Using GPAW at the PBEsol level, I obtained the minimum direct gaps of 10 crystals of space group Pnma, as listed below. I took the crystal structures from earlier relaxations with r2SCAN. I did not calculate the mean atomic mass. It is fixed by the chemical formula alone.

```json
[
  {"crystal": "CaCo2O4", "mean atomic mass (u)": 31.71, "minimum direct gap (eV)": 0.4},
  {"crystal": "BaZrS3", "mean atomic mass (u)": 64.95, "minimum direct gap (eV)": 0.6},
  {"crystal": "CuSbS2", "mean atomic mass (u)": 62.36, "minimum direct gap (eV)": 0.7},
  {"crystal": "PbZrO3", "mean atomic mass (u)": 69.28, "minimum direct gap (eV)": 2.5},
  {"crystal": "RbPbBr3", "mean atomic mass (u)": 106.48, "minimum direct gap (eV)": 2.8},
  {"crystal": "CsPbBr3", "mean atomic mass (u)": 115.96, "minimum direct gap (eV)": 2.9},
  {"crystal": "PbHBrO", "mean atomic mass (u)": 76.03, "minimum direct gap (eV)": 3.0},
  {"crystal": "PbCl2", "mean atomic mass (u)": 92.70, "minimum direct gap (eV)": 3.8},
  {"crystal": "CsCSN", "mean atomic mass (u)": 47.75, "minimum direct gap (eV)": 4.3},
  {"crystal": "Mg2SiO4", "mean atomic mass (u)": 20.10, "minimum direct gap (eV)": 4.8}
]
```

In this table I find no clear relation between the mean atomic mass and the minimum direct gap. The minimum direct gap is largest for Mg2SiO4, with 4.8 eV, and smallest for CaCo2O4, with 0.4 eV.